# Minimum direct gap and effective electron mass of sheets that contain oxygen from calculation

We calculated the minimum direct gap and effective electron mass of 6 sheets that contain oxygen with rev-vdW-DF2 in CP2K. The results are collected in the table.

```
crystal           form  minimum direct gap (eV)  electron mass (mₑ)
V2O5          2 layers                     1.75               0.685
ZrHfO4    single layer                     4.67               1.433
MgPbO2        4 layers                     1.83               0.636
CaZnH4O4  single layer                     3.43               0.476
MoO3      single layer                     2.53               0.607
InBrO         2 layers                     2.03               0.279
```

In this set, V2O5 has the smallest minimum direct gap, 1.75 eV, and ZrHfO4 the largest, 4.67 eV. In this table, the minimum direct gap and the effective electron mass show no clear relation.